## Computed mean nearest-neighbour distance, band gap and effective electron mass of crystals that contain selenium

I ran r2SCAN calculations in the unnamed code for 8 crystals that contain selenium, and the table collects the resulting mean nearest-neighbour distance, band gap and effective electron mass.

```json
[
  {"crystal": "LaNbSe4 (I4_1/a)", "mean nearest-neighbour distance (Å)": 2.529, "band gap (eV)": 1.07, "electron mass (mₑ)": 1.492},
  {"crystal": "Hf3TiSe8 (P1)", "mean nearest-neighbour distance (Å)": 2.625, "band gap (eV)": 0.52, "electron mass (mₑ)": 1.004},
  {"crystal": "Li8Se3SO16 (P1)", "mean nearest-neighbour distance (Å)": 1.692, "band gap (eV)": 5.08, "electron mass (mₑ)": 0.826},
  {"crystal": "Li2SeO4 (P2_1/c)", "mean nearest-neighbour distance (Å)": 1.721, "band gap (eV)": 5.03, "electron mass (mₑ)": 0.721},
  {"crystal": "Hg2Pb2TeSe3 (Fmm2)", "mean nearest-neighbour distance (Å)": 2.778, "band gap (eV)": 0.35, "electron mass (mₑ)": 0.223},
  {"crystal": "Zn2TeSe (R3m)", "mean nearest-neighbour distance (Å)": 2.504, "band gap (eV)": 1.04, "electron mass (mₑ)": 0.126},
  {"crystal": "Zn4Cd8Te4Se5S3 (P1)", "mean nearest-neighbour distance (Å)": 2.537, "band gap (eV)": 1.15, "electron mass (mₑ)": 0.117},
  {"crystal": "CdSe (zinc blende)", "mean nearest-neighbour distance (Å)": 2.656, "band gap (eV)": 1.04, "electron mass (mₑ)": 0.094}
]
```

The largest mean nearest-neighbour distance in the table belongs to Hg2Pb2TeSe3 (2.778 Å), and the smallest to Li8Se3SO16 (1.692 Å). Crystals with a larger mean nearest-neighbour distance tend to have a smaller band gap, though this is a tendency rather than a strict rule. An example that does not fit is Zn4Cd8Te4Se5S3 against Zn2TeSe: 2.537 Å against 2.504 Å in mean nearest-neighbour distance, but 1.15 eV against 1.04 eV in band gap, so the band gap of Zn4Cd8Te4Se5S3 is larger.